For 12 crystals that contain nitrogen, the densities of states near the Fermi level were calculated with LDA, using GPAW 26.7.0, and the results are collected in the following table. The structures used here are those obtained from a previous relaxation with PBE. It should be kept in mind that the mean atomic mass is determined by the formula, not by the calculations.

```
crystal	structure	DOS within 0.2 eV of the Fermi level (states/eV per atom)	mean atomic mass (u)
TiMo3N2	Imm2	0.405	61
ZrHfTiN3	P3m1	0.351	60
WMoN2	P3m1	0.351	77
Zr3HfN4	Cmmm	0.342	64
GaInAsN	R3m	0.306	68
Hf2TiCN2	I4/mmm	0.282	74
Ta2Nb2CN3	P3m1	0.267	75
TaN	NiAs type	0.176	97
InPN2	P3m1	0.140	43
TaN	P-62m	0.102	97
TaNb4N5	P-6m2	0.100	62
ScN	rock salt	0.027	29
```

Within this set, the highest density of states near the Fermi level belongs to TiMo3N2 (0.405 states/eV per atom), while the lowest density of states near the Fermi level is found for ScN (0.027 states/eV per atom). The table offers no clear connection between the mean atomic mass of a crystal and its density of states near the Fermi level. The 3 crystals that contain titanium have a mean density of states near the Fermi level of 0.346 states/eV per atom, compared with 0.201 states/eV per atom for the remainder.